The table below gives the distance to the site's neighbours, change in volume per atom and substitution energy of 8 point defects in crystals that contain silicon, as calculated with MACE-MPA-0+D3(BJ) in MACE.

| crystal | crystal structure | defect | mean distance to neighbours (Å) | change in volume (%) | substitution energy (eV) |
|---|---|---|---|---|---|
| SiGeO4 | P2_1 | N-doped, cell of 24 atoms | 1.71 | 0.5 | 4.8 |
| Si3Ge3N8 | Cc | V-doped, cell of 28 atoms | 1.84 | 0.2 | -0.2 |
| SiC | R3m | O-doped, cell of 70 atoms | 2.02 | 0.1 | -1.3 |
| Zn2SiO4 | I-42d | In-doped, cell of 28 atoms | 2.05 | 4.8 | 5.8 |
| Si3N4 | Fd-3m | Bi-doped, cell of 28 atoms | 2.15 | 6.1 | 9.0 |
| SrSi2 | P4_132 | Ni-doped, cell of 24 atoms | 2.24 | -1.4 | -0.7 |
| Si3Sn2C5 | R3m | Bi-doped, cell of 30 atoms | 2.32 | 4.5 | 3.2 |
| Ti4Pt4SiGe3 | Amm2 | Sc-doped, cell of 24 atoms | 2.63 | 1.1 | -0.6 |

The values of the distance to the site's neighbours and those of the change in volume per atom vary independently of one another, as far as this table shows.

Each defect is taken to be neutral. In computing its energy, atoms are exchanged with the pure elements.